Below are calculated values of volume per atom and band gap for 13 crystals of space group R-3 that contain oxygen. All calculations used PBEsol in VASP.

```
crystal    volume per atom (Å³)  band gap (eV)
TiHgB2O6                  10.39           2.14
WMo3O8                    10.30           0.00
Sr2LaRuO6                 14.53           0.23
Li2TaAsO6                  9.64           2.77
MnNiC2O6                   9.35           0.91
CoSnO3                    11.22           0.00
AlInB2O6                   9.15           4.05
CaLa2MnO6                 12.80           1.80
BaMoB2O6                  12.46           0.00
ZnMoO3                    10.57           0.00
CaMnO3                    11.34           1.62
La2MgMnO6                 11.45           1.68
Ba2ScBiO6                 14.56           1.88
```

The volume per atom does not follow the band gap in any clear way here. Mean volume per atom: 12.93 Å³ for the 3 crystals that contain lanthanum, 10.90 Å³ for the rest. Of all entries, Ba2ScBiO6 has the largest volume per atom (14.56 Å³). The smallest belongs to AlInB2O6 (9.15 Å³).